For this exercise we computed the net spin moments per atom of 14 crystals of three elements with vdW-DF-cx, using SIESTA, and collected the results in the following table. The crystal structures used here had been relaxed beforehand with PBEsol. Only the mean atomic mass stands apart here, as it is obtained from the formula and not from the calculations.

| crystal | net moment per atom (μB) | mean atomic mass (u) |
|---|---|---|
| LiFeS2 (C2/m) | 0.00 | 31.73 |
| MoPO5 (P4/n) | 0.14 | 29.56 |
| CrPO5 (P4/n) | 0.14 | 23.28 |
| HfVO4 (P2_1) | 0.17 | 48.90 |
| HfVO4 (P-4m2) | 0.17 | 48.90 |
| Sr2CrO4 (I4/mmm) | 0.28 | 41.60 |
| K2NiF4 (I4/mmm) | 0.29 | 30.41 |
| NbFe6Si6 (P6/mmm) | 0.54 | 45.88 |
| La2Mn2O7 (Fd-3m) | 0.55 | 45.43 |
| NbFe6Ge6 (P6/mmm) | 0.61 | 66.44 |
| Co2CuAg (Cm) | 0.78 | 72.32 |
| FeCo2Ni5 (Pm) | 1.11 | 58.40 |
| NbFe6Pb6 (P6/mmm) | 1.16 | 128.55 |
| VCrSe2 (P-3m1) | 1.31 | 65.22 |

On the whole, the net spin moment per atom rises along with the mean atomic mass: where the mean atomic mass is higher, the net spin moment per atom is usually larger too. Contrary to this tendency, HfVO4 (P2_1) has a higher mean atomic mass than K2NiF4 (48.90 u against 30.41 u), while its net spin moment per atom is smaller (0.17 μB against 0.29 μB).

Of all the crystals here, VCrSe2 has the largest net spin moment per atom (1.31 μB), while LiFeS2 has the smallest (0.00 μB). Although the mean atomic mass of NbFe6Ge6 (66.44 u) is close to that of VCrSe2 (65.22 u), the net spin moment per atom is 0.61 μB for NbFe6Ge6 and 1.31 μB for VCrSe2.